## Computed Poisson's ratio and longitudinal speed of sound for crystals that contain silicon

The table below lists the Poisson's ratio and longitudinal speed of sound of 20 crystals that contain silicon. I calculated all values with MACE-MPA-0+D3(BJ) in MACE 0.3.16.

| crystal | Poisson's ratio | longitudinal speed of sound (km/s) |
|---|---|---|
| Ag2HgSiTe3Se (Cm) | 0.39 | 2.95 |
| MgSiAs2O8 (Amm2) | 0.27 | 5.53 |
| LuNbSi2O8 (I-4m2) | 0.31 | 7.69 |
| ZnSiO3 (Amm2) | 0.31 | 6.78 |
| Zn4Si3GeAs8 (P-4) | 0.33 | 4.89 |
| HfSi5N8 (R-3m) | 0.20 | 10.11 |
| Ca3MgSi2 (Pn-3m) | 0.28 | 6.02 |
| Hf3Si3N8 (R3) | 0.29 | 6.04 |
| Ca6SiGeO2 (Fm-3m) | 0.20 | 6.51 |
| Hf2SiGeO8 (P-1) | 0.27 | 6.88 |
| Si3Ge2SnN8 (Pm) | 0.29 | 7.53 |
| Mg3ZnSi2Sn2O12 (R3) | 0.30 | 7.20 |
| TiSi2SnO8 (C2) | 0.32 | 3.32 |
| Zn4SiGeSn2O12 (R3) | 0.30 | 7.15 |
| Be2SiGeAsP3 (P1) | 0.27 | 6.89 |
| Mg6SiSn2 (Immm) | 0.30 | 5.24 |
| SiGe2SnO8 (P1) | 0.06 | 3.48 |
| SiGe2SnO8 (P-1) | 0.28 | 8.21 |
| LaTaSi2O8 (I-4m2) | 0.33 | 7.01 |
| LuTaSi2O8 (I-4) | 0.30 | 7.01 |

Among these crystals, the longitudinal speed of sound of HfSi5N8 is highest, at 10.11 km/s, while that of Ag2HgSiTe3Se is lowest, at 2.95 km/s. In this table I find no clear relation between the Poisson's ratio and the longitudinal speed of sound. The mean longitudinal speed of sound is 7.89 km/s among the 3 crystals that contain nitrogen and 6.04 km/s among the others. A calculation of this type does not tell me whether a crystal can be made, and some of those listed exist only on paper.